For 16 tin-doped crystals the distance to the site's neighbours and change in volume per atom were computed with PBEsol, using the unnamed code, and the results are listed below.

| crystal | crystal structure | defect | mean distance to neighbours (Å) | change in volume (%) |
|---|---|---|---|---|
| NiCuO4 | Imma | Sn-doped, cell of 24 atoms | 2.084 | 5.044 |
| Cs2LiGaH4F2 | C2/m | Sn-doped, cell of 40 atoms | 1.976 | 4.284 |
| V5S4 | I4/m | Sn-doped, cell of 27 atoms | 2.629 | 4.235 |
| MnCr2O4 | spinel | Sn-doped, cell of 28 atoms | 2.099 | 2.758 |
| WSi2 | P6_222 | Sn-doped, cell of 27 atoms | 2.706 | 2.554 |
| MoP | WC type | Sn-doped, cell of 36 atoms | 2.586 | 2.311 |
| CaP | P-62m | Sn-doped, cell of 36 atoms | 2.510 | 2.192 |
| NbGaO4 | C2/m | Sn-doped, cell of 36 atoms | 2.058 | 2.016 |
| VMoN2 | P-6m2 | Sn-doped, cell of 32 atoms | 2.298 | 1.994 |
| Al3Cu | P4/mmm | Sn-doped, cell of 32 atoms | 2.935 | 1.958 |
| GaCuHg2Se4 | I-4 | Sn-doped, cell of 40 atoms | 2.649 | 1.792 |
| AlCuSe2 | I-42d | Sn-doped, cell of 32 atoms | 2.587 | 1.578 |
| PbS | rock salt | Sn-doped, cell of 32 atoms | 3.055 | 0.964 |
| Ti | P6/mmm | Sn-doped, cell of 36 atoms | 2.966 | 0.403 |
| AlIn5Sb6 | Pmm2 | Sn-doped, cell of 24 atoms | 2.726 | -0.305 |
| TlS | I4/mcm | Sn-doped, cell of 32 atoms | 3.200 | -2.650 |

Crystals with a larger change in volume per atom tend to have a smaller distance to the site's neighbours, though this is a tendency rather than a strict rule. An example that does not fit is Sn-doped V5S4 against Sn-doped NbGaO4: 4.235 % against 2.016 % in change in volume per atom, but 2.629 Å against 2.058 Å in distance to the site's neighbours, so the distance to the site's neighbours of Sn-doped V5S4 is larger.